Results for films with (0001) faces: surface energy and mean nearest-neighbour distance

Below are 10 films with (0001) faces. For each, the surface energy and mean nearest-neighbour distance were calculated with SevenNet-0, using SevenNet 0.13.0.

\begin{tabular}{lrrrr}
\hline
crystal & crystal structure & film & surface energy (J/m²) & mean nearest-neighbour distance (Å) \\
\hline
Y(0001) & hcp & 16.7 Å & 0.5 & 3.564 \\
Cd(0001) & hcp & 7.9 Å & 0.3 & 3.037 \\
Sn3N4(0001) & P6\_3/m & 8.6 Å & 1.4 & 2.040 \\
Ge3N4(0001) & P6\_3/m & 7.8 Å & 1.8 & 1.811 \\
WSi2(0001) & P6\_422 & 4.4 Å & 1.4 & 2.520 \\
HfNi3(0001) & R-3m & 6.3 Å & 1.9 & 2.550 \\
Co(0001) & hcp & 10.1 Å & 1.8 & 2.486 \\
Au(0001) & hcp & 7.3 Å & 0.7 & 2.939 \\
Ag(0001) & hcp & 9.6 Å & 0.7 & 2.930 \\
TaSi2(0001) & P6\_222 & 6.6 Å & 1.7 & 2.585 \\
\hline
\end{tabular}

- Among these crystals, the mean nearest-neighbour distance of Y(0001) is largest, namely 3.564 Å. That of Ge3N4(0001) is smallest, namely 1.811 Å.
- An inverse trend is visible. Crystals with a higher surface energy mostly show a smaller mean nearest-neighbour distance.
- Compare HfNi3(0001) and Sn3N4(0001). The surface energy of HfNi3(0001) is higher, at 1.9 J/m² against 1.4 J/m². Yet its mean nearest-neighbour distance is larger: 2.550 Å against 2.040 Å.